## Computed mean nearest-neighbour distance and density, crystals that contain tin

We calculate the mean nearest-neighbour distance and density of 12 crystals that contain tin with r2SCAN+rVV10, using VASP, and collect the results in the table below. The mean atomic mass is not a calculated result. It follows from the formula.

| crystal | mean nearest-neighbour distance (Å) | density (g/cm³) | mean atomic mass (u) |
|---|---|---|---|
| SnPbTe2 (Amm2) | 2.96 | 7.35 | 145.3 |
| Sn2Sb2Te5 (R3m) | 3.01 | 6.23 | 124.3 |
| Sn3Sb6Te7Se5 (P1) | 2.93 | 6.17 | 113.1 |
| GeSnTe2 (P4mm) | 2.94 | 6.07 | 111.6 |
| HfSnSe4 (P-3m1) | 2.69 | 6.56 | 102.2 |
| SnSe (Cmc2_1) | 2.73 | 6.03 | 98.8 |
| Sn4Te2Se3O3 (Pm) | 2.37 | 5.86 | 84.6 |
| Sn2Se3S (P3m1) | 2.73 | 5.75 | 84.4 |
| ReSnS4 (P-6m2) | 2.49 | 5.91 | 72.2 |
| SnO (Cmce) | 2.14 | 6.41 | 67.4 |
| SnS2 (P6_3mc) | 2.57 | 4.40 | 60.9 |
| Si3GeSn2N8 (Pm) | 1.81 | 4.88 | 36.2 |

At the top of the range for mean nearest-neighbour distance stands Sn2Sb2Te5 with 3.01 Å. At the bottom stands Si3GeSn2N8 with 1.81 Å. In most cases, a higher mean atomic mass goes together with a larger mean nearest-neighbour distance. Compare Sn4Te2Se3O3 with SnS2: Sn4Te2Se3O3 has the higher mean atomic mass, 84.6 u against 60.9 u, while its mean nearest-neighbour distance of 2.37 Å is smaller than the 2.57 Å of SnS2.